This table covers 13 crystals of four elements. Its columns show the volume per atom, band gap, shear modulus and longitudinal speed of sound. Each value is the result of a calculation with PBEsol, done in VASP.

```
crystal      structure  volume per atom (Å³)  band gap (eV)  shear modulus (GPa)  longitudinal speed of sound (km/s)
Cs2Cd2I3Br3       R-3m                37.020            0.0                   12                                2.88
AlGaAg2Te4         I-4                29.867            0.6                   18                                3.58
Sr2BIN2           R-3m                22.774            2.4                   16                                4.05
BaSr5H3N3         P31m                19.467            1.9                   24                                4.05
Na4SeSO8          F222                13.364            3.7                   21                                4.89
Y4TeSeO4          Cmmm                17.923            1.6                   39                                4.93
Al4NiPt2Ru        Pmmm                13.329            0.0                   66                                5.31
LaYSi2O7            C2                13.640            4.8                   46                                6.56
Sr2NiMoO6        Fm-3m                11.926            0.6                   77                                6.65
Sr2ZrTiO6        Fm-3m                12.915            2.4                  100                                7.64
YSc2InN4          P4mm                12.404            0.3                  120                                7.65
ZrHfTi2N4         Pmmm                10.579            0.0                  179                                7.94
Sc2AlInN4         C2/m                10.850            1.5                  129                                8.32
```

At the top for shear modulus stands ZrHfTi2N4, with 179 GPa. At the bottom stands Cs2Cd2I3Br3, with 12 GPa. In most cases, the crystal with the higher shear modulus also has the higher longitudinal speed of sound. Not every crystal fits. AlGaAg2Te4 has a higher shear modulus than Sr2BIN2, 18 GPa against 16 GPa. Yet its longitudinal speed of sound is lower, 3.58 km/s against 4.05 km/s. 5 crystals in the table contain nitrogen. Their mean shear modulus is 94 GPa. For the rest, it is 47 GPa.